For 9 crystals that contain phosphorus, the effective hole mass and band gap were calculated with SCAN using GPAW 26.7.0. The results are collected in the following table. Structural relaxation was carried out separately, with PBE, before the present calculations. The column for mean atomic mass requires no calculation of the kind described above. It is determined by the formula.

| crystal | structure | hole mass (mₑ) | band gap (eV) | mean atomic mass (u) |
|---|---|---|---|---|
| Ga8As7P | Cm | 0.087 | 0.6 | 70 |
| Ga4AsP3 | Cm | 0.183 | 1.6 | 56 |
| AlIn5P6 | P3m1 | 0.189 | 1.1 | 66 |
| Al2Ga4SbAs2P3 | Cm | 0.194 | 0.9 | 58 |
| Al2Ga4As3P3 | Cm | 0.224 | 1.3 | 54 |
| Al3GaAs3P | Cm | 0.240 | 1.7 | 51 |
| Al3SbAsP | P3m1 | 0.252 | 0.8 | 51 |
| Al4As3P | Cc | 0.274 | 1.8 | 45 |
| SrMg2P2 | P-3m1 | 0.382 | 1.8 | 40 |

On the whole, the mean atomic mass is lower where the band gap is larger, though the tendency is not strict. Ga4AsP3 and Al3SbAsP run against this tendency. Ga4AsP3 has the larger band gap of the two (1.6 eV against 0.8 eV), yet its mean atomic mass is higher (56 u against 51 u).